Worked example: density of states near the Fermi level and volume per atom for elemental crystals

The table lists 9 elemental crystals together with their density of states near the Fermi level and volume per atom. All values were calculated with optB88-vdW in CP2K.

```
crystal  structure  DOS within 0.2 eV of the Fermi level (states/eV per atom)  volume per atom (Å³)
Zr             fcc                                                       1.47                23.078
Nb             hcp                                                       1.42                18.786
W              fcc                                                       1.32                16.392
Mo             fcc                                                       1.27                16.157
Re             fcc                                                       0.89                14.981
Al        P6_3/mmc                                                       0.41                16.741
Cu             fcc                                                       0.30                12.199
Ag             fcc                                                       0.28                18.008
Sn         diamond                                                       0.09                37.424
```

Of all the crystals, Sn has the largest volume per atom, with 37.424 Å³. At the other end stands Cu, with 12.199 Å³. Now we compare the volume per atom with the density of states near the Fermi level. In this table, no clear relation between them can be seen.